The density of states near the Fermi level and work function given below were computed for 9 films with (100) faces that contain gallium at the PBE level, with SIESTA 5.4.2 used for all runs. Geometries were taken from a previous relaxation with PBEsol.

```
crystal          crystal structure                     film  DOS within 0.2 eV of the Fermi level (states/eV per atom)  work function (eV)
Zr3Ga2(100)                 P4/mbm                   10.9 Å                                                      1.240                3.23
TiGa3(100)                  I4/mmm                    3.7 Å                                                      0.846                3.81
GaCoAgSb(100)               Pmn2_1                    7.8 Å                                                      0.811                4.07
Ta9Ga4Cd2(100)                   –  10 Å, Cd at the surface                                                      0.785                3.91
V2Ga5(100)                  P4/mbm                   13.3 Å                                                      0.661                4.03
Ta3Ga2(100)                      –  10 Å, Ga at the surface                                                      0.656                4.07
TaAlGa2(100)                 I-4m2                    7.6 Å                                                      0.489                4.21
Al5Ga(100)                    C2/m                   18.1 Å                                                      0.436                4.04
Ta2AlGa4Sn(100)                  –   8 Å, Sn at the surface                                                      0.360                4.11
```

Where a crystal has a larger work function than another, its density of states near the Fermi level is in most cases lower. Exceptions exist, such as GaCoAgSb(100) compared with V2Ga5(100). The work function of GaCoAgSb(100) (4.07 eV) is larger than that of V2Ga5(100) (4.03 eV), but its density of states near the Fermi level (0.811 states/eV per atom) is higher than 0.661 states/eV per atom. The largest work function in the table is found for TaAlGa2(100) (4.21 eV), and the smallest work function for Zr3Ga2(100) (3.23 eV).